## Crystals that contain niobium: density and mean nearest-neighbour distance

I ran MACE-MPA-0 calculations in MACE for 14 crystals that contain niobium, and the table collects the resulting density and mean nearest-neighbour distance.

| crystal | structure | density (g/cm³) | mean nearest-neighbour distance (Å) |
|---|---|---|---|
| Ti7Nb | Im-3m | 5.2 | 2.812 |
| NbS | NiAs type | 6.6 | 2.534 |
| NbV2Si6 | C222 | 5.0 | 2.501 |
| ZrNbO4 | P4/mmm | 6.2 | 2.196 |
| TiNbGe4 | Amm2 | 7.3 | 2.630 |
| ScNbB2 | Pmn2_1 | 5.5 | 2.144 |
| Ti2NbW3N6 | P3m1 | 11.3 | 2.166 |
| Sr2NbSnO6 | Fm-3m | 5.8 | 2.220 |
| ZrTi2NbGe4O16 | I222 | 4.7 | 1.937 |
| NaScNb2O6 | P4/mmm | 4.5 | 2.153 |
| NbFe2 | P6_3/mmc | 8.5 | 2.545 |
| TiNbAl2 | Heusler | 4.8 | 2.802 |
| HfTaNb2C3 | R3m | 10.7 | 2.220 |
| Zr2NbC3 | P-3m1 | 6.9 | 2.309 |

Ti2NbW3N6 has the highest density here (11.3 g/cm³), while NaScNb2O6 sits at the other end with 4.5 g/cm³. I looked for a link between the density and the mean nearest-neighbour distance in these crystals and did not find a clear one. I should add that calculations of this kind say nothing about whether every one of these crystals can be made. Some exist only on paper.